SIESTA calculations with PBEsol give the maximum atomic spin moment and density of states near the Fermi level listed here for 7 crystals that contain vanadium. Structures had been relaxed with PBE before these calculations. Unlike the other columns, mean atomic mass needs no calculation beyond the formula.

| crystal | mean atomic mass (u) | max. spin moment of an atom (μB) | DOS within 0.2 eV of the Fermi level (states/eV per atom) |
|---|---|---|---|
| NaV2S4 (P2/m) | 36 | 0.001 | 0.56 |
| V3C2F (P-4m2) | 33 | 0.700 | 0.86 |
| VO2 (P4_2/mnm) | 28 | 1.008 | 0.51 |
| VCo2Si (Heusler) | 49 | 1.008 | 0.99 |
| Ba2VNiO6 (P4/mmm) | 48 | 1.080 | 0.54 |
| Li2VGaO4 (P2/m) | 25 | 1.801 | 0.35 |
| VAu4 (I4/m) | 168 | 2.113 | 0.99 |

Averaged over the 3 crystals that contain oxygen, the density of states near the Fermi level is 0.47 states/eV per atom. The remaining crystals average 0.85 states/eV per atom. Where the density of states near the Fermi level is higher, the mean atomic mass is usually higher too. Compare V3C2F and Ba2VNiO6: the density of states near the Fermi level is higher for V3C2F (0.86 states/eV per atom, against 0.54 states/eV per atom), but the mean atomic mass is lower (33 u, against 48 u).